For 12 crystals of space group C2/m we computed the effective hole mass, minimum direct gap and effective electron mass with rev-vdW-DF2 in VASP, and the results are collected in the table.

```
crystal	hole mass (mₑ)	minimum direct gap (eV)	electron mass (mₑ)
Bi6Te7Se2	0.11	0.31	0.1
GaTe	0.23	0.67	0.1
Bi6Te3Se4S2	0.24	0.68	0.1
PtSnSe3S	0.30	0.76	0.6
HfSn2S6	0.56	0.82	0.7
GePSe3	0.42	0.83	0.2
PdGeO3	3.22	0.85	1.4
WMoTeSe3	1.23	1.05	0.5
Hf2SnS6	0.65	1.27	0.6
AlPN2	0.95	1.65	0.6
MnPO3	2.66	2.18	2.4
Cd3Bi2S2Cl8	1.73	2.73	0.8
```

The effective hole mass spans the range from 0.11 mₑ for Bi6Te7Se2 to 3.22 mₑ for PdGeO3. If you compare two crystals from the table, the one with the larger effective hole mass usually also has the larger minimum direct gap. The tendency does not hold for PdGeO3 and AlPN2. The effective hole mass of PdGeO3 is larger, 3.22 mₑ compared with 0.95 mₑ, but its minimum direct gap, 0.85 eV, is smaller than that of AlPN2, 1.65 eV. Averaged over the 5 crystals that contain selenium, the effective hole mass is 0.46 mₑ. For the remaining crystals the average is 1.43 mₑ.